**Crystals that contain cadmium compared by effective electron mass and band gap**

Below are the effective electron mass and band gap of 10 crystals that contain cadmium. The values are results of PBE calculations carried out with FLEUR MaX-R8.1. The crystal structures had been relaxed with r2SCAN before these calculations. Unlike the other columns, the mean atomic mass is not calculated but taken from the formula.

| crystal | structure | mean atomic mass (u) | electron mass (mₑ) | band gap (eV) |
|---|---|---|---|---|
| CdTe | zinc blende | 120 | 0.06 | 0.664 |
| CdPbSe2 | P-4m2 | 119 | 0.30 | 0.769 |
| CsCdBr3 | cubic perovskite | 97 | 0.15 | 0.784 |
| InCdS2Cl | P2/m | 65 | 0.20 | 0.659 |
| CsCdF3 | cubic perovskite | 60 | 0.41 | 3.370 |
| GaCdS2Cl | P2/m | 56 | 0.22 | 0.725 |
| ZnIn4CdO8 | F-43m | 55 | 0.17 | 1.163 |
| ScCdS2Cl | P2/m | 51 | 0.30 | 1.133 |
| CdF2 | fluorite | 50 | 0.38 | 3.060 |
| AlCdS2Cl | P2/m | 48 | 0.25 | 1.280 |

For most crystals in the table, a larger band gap corresponds to a larger effective electron mass. This does not hold for ZnIn4CdO8 and CdPbSe2: ZnIn4CdO8 has the larger band gap of the two, 1.163 eV compared with 0.769 eV, while its effective electron mass of 0.17 mₑ is smaller than the 0.30 mₑ of CdPbSe2.